### Calculated longitudinal speed of sound and shear modulus of crystals that contain molybdenum

SevenNet 0.13.0 calculations with SevenNet-l3i5 gave the longitudinal speed of sound and shear modulus of the 15 crystals that contain molybdenum tabulated below.

| crystal | longitudinal speed of sound (km/s) | shear modulus (GPa) |
|---|---|---|
| HfNbCo4Mo2Si4 (Pm) | 6.1 | 76.17 |
| W3MoSi7Ge (Cm) | 6.1 | 94.82 |
| TiNbMo2 (P2/m) | 5.1 | 28.97 |
| VMoN2 (P3m1) | 7.9 | 124.47 |
| AlW3MoS8 (R3m) | 4.4 | 28.27 |
| TiMo7 (Cmmm) | 5.6 | 36.30 |
| CrMoSiC (R3m) | 6.3 | 45.41 |
| TaNb2Co7Mo3 (R3m) | 5.7 | 73.91 |
| W2MoSi6 (C222) | 6.0 | 76.33 |
| WMoSi2Ge2 (Cm) | 5.9 | 83.90 |
| Ga3WMo2O12 (C2/m) | 6.6 | 75.89 |
| AlRu2Mo (Heusler) | 6.0 | 63.54 |
| TaWMo2As2P2 (Pmm2) | 5.1 | 70.31 |
| Ti3MoSi4 (Pm) | 7.5 | 74.54 |
| TiMo6 (Fmmm) | 5.6 | 37.66 |

The highest longitudinal speed of sound belongs to VMoN2 (7.9 km/s), the lowest longitudinal speed of sound to AlW3MoS8 (4.4 km/s). A higher longitudinal speed of sound tends to go with a higher shear modulus. CrMoSiC and WMoSi2Ge2 run against the tendency. CrMoSiC has the higher longitudinal speed of sound, 6.3 km/s against 5.9 km/s, yet the lower shear modulus, 45.41 GPa against 83.90 GPa.